For this table I ran VASP with r2SCAN on 21 crystals of two elements and took their Fermi velocity and net spin moment per atom from the output. Before these calculations I had relaxed the crystal structures with PBE.

| crystal | structure | mean Fermi velocity (×10⁵ m/s) | net moment per atom (μB) |
|---|---|---|---|
| FeO | NiAs type | 2.05 | 0.00 |
| NiPt3 | Cu3Au type | 3.23 | 0.00 |
| Al3Co | R-3m | 6.27 | 0.22 |
| CoCu3 | R-3m | 5.75 | 0.47 |
| NiPd | P4/nmm | 3.73 | 0.50 |
| TiIn | WC type | 3.64 | 0.56 |
| Ni3Pd | Fm-3m | 3.50 | 0.60 |
| Ni2Pd | CdI2 type | 3.08 | 0.62 |
| Ni3Pd | Cmmm | 3.31 | 0.66 |
| Ni3Pt | Cu3Au type | 2.88 | 0.71 |
| FeIr3 | Cu3Au type | 4.20 | 0.95 |
| TmN | rock salt | 1.01 | 1.00 |
| CoIr | R-3m | 3.99 | 1.29 |
| FeNi3 | Cu3Au type | 3.81 | 1.31 |
| Co3Cu | P-6m2 | 2.92 | 1.34 |
| FeRu | R-3m | 3.67 | 1.36 |
| PrY | R-3m | 1.30 | 1.38 |
| Co3Pd | R-3m | 3.36 | 1.52 |
| CoRh | CsCl type | 5.24 | 1.65 |
| Co3Ru | Cu3Au type | 3.94 | 1.74 |
| Fe2Pd | Fmmm | 3.47 | 2.09 |

I get the highest Fermi velocity for Al3Co (6.27 ×10⁵ m/s) and the lowest Fermi velocity for TmN (1.01 ×10⁵ m/s). In this table, Fermi velocity does not follow net spin moment per atom in any consistent direction. Split by whether they contain cobalt, the crystals give mean Fermi velocities of 4.50 ×10⁵ m/s (those 7) and 3.06 ×10⁵ m/s (the rest).